The table below lists the effective electron mass and minimum direct gap of 7 crystals that contain zinc, calculated with WC in Elk. Structural relaxation had been done earlier, with PBEsol. The mean atomic mass is included for comparison. It follows from the formula and was not calculated.

| crystal | electron mass (mₑ) | minimum direct gap (eV) | mean atomic mass (u) |
|---|---|---|---|
| ZnSiN2 (R-3m) | 0.428 | 2.8 | 30 |
| KZnF3 (cubic perovskite) | 0.441 | 5.5 | 32 |
| ZnGeN2 (R-3m) | 0.426 | 1.0 | 42 |
| KZnP (P-6m2) | 0.135 | 0.9 | 45 |
| MgZnTl2H6 (Fm-3m) | 0.244 | 0.8 | 50 |
| MgZnSe2 (P3m1) | 0.125 | 1.5 | 62 |
| KZnSb (P-6m2) | 0.051 | 0.6 | 75 |

As a rule, though with some exceptions, the crystals with the larger effective electron masses have the lower mean atomic masses. KZnF3 goes against this trend. Its effective electron mass is larger than that of ZnSiN2, 0.441 mₑ against 0.428 mₑ. Yet its mean atomic mass is higher, 32 u against 30 u. Of all entries, KZnSb has the smallest effective electron mass at 0.051 mₑ, and KZnF3 the largest at 0.441 mₑ.